Crystals that contain zirconium and their effective hole mass and band gap

This table covers 7 crystals that contain zirconium. It gives their effective hole mass and band gap, calculated with WC. The program was SIESTA. The mean atomic mass is not a calculated result. It follows from the formula.

\begin{tabular}{lrrrr}
\hline
crystal & structure & mean atomic mass (u) & hole mass (mₑ) & band gap (eV) \\
\hline
Zr3Si3N8 & R-3m & 33.57 & 0.6 & 0.94 \\
KLaZr2O6 & Amm2 & 45.64 & 1.4 & 3.01 \\
ZrSiO4 & I4\_1/amd & 30.55 & 2.2 & 4.56 \\
Zr2HfPb3O9 & Pm & 75.10 & 0.6 & 2.52 \\
SrZrO3 & R3m & 45.37 & 1.3 & 3.32 \\
ZrSe2 & Pca2\_1 & 83.06 & 0.3 & 0.52 \\
Sr2ZrSnO6 & Fm-3m & 48.12 & 1.2 & 3.94 \\
\hline
\end{tabular}

As a rule, the band gap is larger where the effective hole mass is larger. The rule is not strict. Not every pair fits. For KLaZr2O6 the effective hole mass is 1.4 mₑ and the band gap is 3.01 eV. For Sr2ZrSnO6 they are 1.2 mₑ and 3.94 eV. The band gap of KLaZr2O6 is smaller, although its effective hole mass is larger. The band gap is largest for ZrSiO4, 4.56 eV, and smallest for ZrSe2, 0.52 eV.